The table lists the density, volume per atom and formation energy of 12 crystals of space group Pm that contain silicon, calculated with PBEsol in Quantum ESPRESSO. Mean atomic masses are taken from the formulae, not from the calculations.

| crystal | density (g/cm³) | volume per atom (Å³) | mean atomic mass (u) | formation energy (eV/atom) |
|---|---|---|---|---|
| Si3CN4 | 2.974 | 10.629 | 19.04 | -0.50 |
| Ge2SiN4 | 4.640 | 11.727 | 32.77 | -0.53 |
| HfTi7Si7Ge | 5.441 | 14.932 | 48.92 | -0.83 |
| ZrTi2PdSi4 | 5.528 | 15.234 | 50.71 | -0.68 |
| HfTi3Si4 | 5.982 | 15.073 | 54.30 | -0.86 |
| ZrTiSiGe | 6.035 | 16.497 | 59.95 | -0.83 |
| Ti4Ni4Si3Ge | 6.222 | 12.968 | 48.59 | -0.87 |
| ZrHfTiNbSi4 | 6.832 | 15.883 | 65.35 | -0.85 |
| HfTi3Si2Ge2 | 6.950 | 15.636 | 65.44 | -0.77 |
| Hf2SiGeO8 | 7.697 | 10.530 | 48.81 | -2.84 |
| Ni3PtSiGe3 | 9.447 | 13.560 | 77.14 | -0.45 |
| Co2Pt2Si3Ge | 10.361 | 13.321 | 83.11 | -0.64 |

On the whole, the mean atomic mass rises with the density. Compare Hf2SiGeO8 with ZrTiSiGe: the density is 7.697 g/cm³ against 6.035 g/cm³, so higher for Hf2SiGeO8, while the mean atomic mass of Hf2SiGeO8 is lower, 48.81 u against 59.95 u.

ZrTiSiGe is less dense than Hf2SiGeO8 despite its heavier atoms, because they take up more room: 16.497 Å³ per atom against 10.530 Å³. Density is mean atomic mass over volume per atom, so the larger volume outweighs the extra mass. Co2Pt2Si3Ge has the highest density (10.361 g/cm³), while Si3CN4 has the lowest density (2.974 g/cm³).